The maximum gap near the Fermi level, maximum atomic spin moment and change in volume per atom of point defects in crystals that contain caesium

We calculated the maximum gap near the Fermi level, maximum atomic spin moment and change in volume per atom of 7 point defects in crystals that contain caesium using PBEsol as implemented in Quantum ESPRESSO. The table below collects the values.

```
crystal,crystal structure,defect,max. gap near the Fermi level (eV),max. spin moment of an atom (μB),change in volume (%)
Cs2NiO2,I4/mmm,"Pt-doped, cell of 25 atoms",0.99,1.2,1.05
CsCdF3,cubic perovskite,4.17% O,2.63,0.8,0.05
Cs2Mg2I3Br3,Pm,11.1% Te,2.33,0.4,-0.55
Cs2InAgF6,Fm-3m,8.33% O,1.58,0.3,-2.67
CsCSN,Pnma,25% B,3.72,0.2,-0.16
CsCuO,Cmcm,12.5% F,0.31,0.1,0.22
CsHSO4,P2_1/c,"F-doped, cell of 28 atoms",3.34,0.1,3.57
```

At one end of the range was F-doped CsHSO4, with a change in volume per atom of 3.57 %. At the other was Cs2InAgF6 with 8.33% O, with -2.67 %. There was no obvious pattern connecting the maximum atomic spin moment to the change in volume per atom in this set. The 3 crystals that contain oxygen had a mean change in volume per atom of 1.61 %, the rest one of -0.83 %.